# Table of distance to the site's neighbours, change in volume per atom and density of states near the Fermi level for point defects in crystals that contain phosphorus

The 11 point defects in crystals that contain phosphorus in the table are listed with their distance to the site's neighbours, change in volume per atom and density of states near the Fermi level. These were obtained from calculations with HSE06 in the unnamed plane-wave code.

| crystal | crystal structure | defect | mean distance to neighbours (Å) | change in volume (%) | DOS within 0.4 eV of the Fermi level (states/eV per atom) |
|---|---|---|---|---|---|
| Pd5SnP | P4/mmm | In-doped, cell of 28 atoms | 2.8530 | -0.1 | 0.28 |
| MoP | WC type | Cd-doped, cell of 36 atoms | 2.5757 | 1.9 | 0.28 |
| B7P2N5 | R3m | 25% Te | 2.6277 | 6.7 | 0.05 |
| Ti2SbP | P6_3/mmc | 12.5% Cd | 2.9074 | 0.2 | 0.38 |
| MoP2 | Cmc2_1 | 25% Ag | 2.7177 | 6.5 | 0.23 |
| AlP | NiAs type | 6.25% Si | 2.5777 | 0.9 | 0.14 |
| Sc7P3 | P6_3mc | W-doped, cell of 40 atoms | 2.6293 | -1.7 | 0.53 |
| InP | rock salt | Cl-doped, cell of 32 atoms | 2.8860 | 1.2 | 0.29 |
| MgPt5P | P4/mmm | Pb-doped, cell of 28 atoms | 2.8623 | 1.7 | 0.21 |
| Ti5Ni4P4 | I4/m | Co-doped, cell of 26 atoms | 2.5446 | -0.3 | 0.47 |
| GaPt5P | P4/mmm | Pb-doped, cell of 28 atoms | 2.8715 | 2.1 | 0.16 |

In the table, Ti2SbP with 12.5% Cd has the largest distance to the site's neighbours, at 2.9074 Å, and Co-doped Ti5Ni4P4 has the smallest distance to the site's neighbours, at 2.5446 Å. Between the distance to the site's neighbours and the change in volume per atom there is no clear relation in this data. With distance to the site's neighbours values of 2.6277 Å and 2.6293 Å, B7P2N5 with 25% Te and W-doped Sc7P3 are nearly alike in this respect, yet their change in volume per atom is 6.7 % and -1.7 %, respectively.